Calculated density and volume per atom of crystals that contain antimony

Calculations with PET-OMat-S in UPET 0.3.1 give the density and volume per atom of 13 crystals that contain antimony, collected in the table.

| crystal | structure | density (g/cm³) | volume per atom (Å³) |
|---|---|---|---|
| Ni3Sb | P6_3/mmc | 9.60 | 12.88 |
| B4BiSbAs2 | P-42m | 6.51 | 16.71 |
| Pt6SbAs | P4/nmm | 16.95 | 16.74 |
| VAlSb | P3_112 | 6.51 | 16.98 |
| Cu3SbP | Pmm2 | 6.65 | 17.16 |
| Au3Sb | Pmm2 | 14.68 | 20.16 |
| MnCrSb2 | P-3m1 | 7.10 | 20.48 |
| Ga2SbP | P4/mmm | 5.77 | 21.02 |
| Al3SbP2 | Imm2 | 3.11 | 23.56 |
| Al2GaIn5Sb2P6 | Fmm2 | 4.44 | 26.33 |
| Al3Ga3Sb4As2 | Pm | 4.59 | 27.97 |
| Al3GaSb4 | R3m | 4.39 | 30.17 |
| Li3SbTe4 | I-42m | 4.11 | 32.96 |

In most cases, the density is lower where the volume per atom is larger. Compared with B4BiSbAs2, Au3Sb has a larger volume per atom, 20.16 Å³ against 16.71 Å³, and nevertheless a higher density, 14.68 g/cm³ against 6.51 g/cm³.

Au3Sb is the denser of the two despite its larger volume per atom, because its mean atomic mass is higher: 178.17 u against 65.48 u for B4BiSbAs2. MnCrSb2 and VAlSb break the trend as well: the volume per atom of MnCrSb2 is larger (20.48 Å³ against 16.98 Å³), while its density is higher (7.10 g/cm³ against 6.51 g/cm³). Comparing MnCrSb2 with VAlSb, the former has the larger volume per atom yet the higher density. The difference in mean atomic mass, 87.61 u versus 66.56 u, explains this. Among these crystals, the volume per atom of Li3SbTe4 is largest, at 32.96 Å³. That of Ni3Sb is smallest, at 12.88 Å³. B4BiSbAs2 and Pt6SbAs have nearly the same volume per atom (16.71 Å³ and 16.74 Å³) but clearly different densities (6.51 g/cm³ and 16.95 g/cm³).